The workflow computed densities of states near the Fermi level for 10 crystals that contain hafnium. It used revPBE as the method and FLEUR as the program. The results are collected in the following table. r2SCAN was used for an earlier relaxation of the crystal structures. Unlike the other values, the mean atomic mass requires no calculation. The formula determines it.

```
crystal     structure  mean atomic mass (u)  DOS within 0.2 eV of the Fermi level (states/eV per atom)
HfTi2VSi4        Pmmm                  54.7                                                      0.592
HfTiMo2N4        Pmm2                  59.3                                                      0.279
HfVMo2N4         Pmm2                  59.7                                                      0.324
HfTiCN           P3m1                  63.1                                                      0.385
ZrHfMo2N4        Pmm2                  64.7                                                      0.307
HfTiPC           P3m1                  67.3                                                      0.585
HfTi2TaSi4       Pmmm                  70.9                                                      0.570
HfTiAsC          P3m1                  78.3                                                      0.735
Hf2WMoN4         C2/m                  86.6                                                      0.250
HfSi             Cmmm                 103.3                                                      0.467
```

The density of states near the Fermi level ranges from 0.250 states/eV per atom for Hf2WMoN4 to 0.735 states/eV per atom for HfTiAsC. In this table, the density of states near the Fermi level and the mean atomic mass show no clear relation. Of the crystals in the table, 5 contain nitrogen. Their mean density of states near the Fermi level is 0.309 states/eV per atom. For the rest the mean is 0.590 states/eV per atom.